The following table gives 7 crystals of space group P2_1 together with their maximum zone-centre phonon frequency without LO shift, minimum optical phonon frequency, formation energy and volume per atom, as obtained from PBEsol calculations run in GPAW 26.7.0.

```
crystal	max. phonon at Γ, no LO shift (cm⁻¹)	min. optical phonon at Γ (cm⁻¹)	formation energy (eV/atom)	volume per atom (Å³)
NiRuSi2	444.13	144.7	-0.67	12.011
Ru2SiGe	432.55	135.0	-0.49	13.516
YNbO4	752.35	112.7	-3.20	11.711
AlNO4	1056.60	67.5	-1.06	11.097
LiAgSe	346.56	28.4	-0.61	18.237
CoIrGe2	285.27	70.3	-0.24	13.408
NiRuSiGe	379.79	113.4	-0.48	12.657
```

If you sort the table by maximum zone-centre phonon frequency without LO shift, you will find that a higher maximum zone-centre phonon frequency without LO shift generally means a smaller volume per atom. Not every pair follows this pattern. Compare Ru2SiGe and CoIrGe2: Ru2SiGe has the higher maximum zone-centre phonon frequency without LO shift, 432.55 cm⁻¹ to 285.27 cm⁻¹, and still its volume per atom, 13.516 Å³, is larger than the 13.408 Å³ of CoIrGe2. LiAgSe stands out with the largest volume per atom in the table (18.237 Å³), while the smallest volume per atom belongs to AlNO4 (11.097 Å³).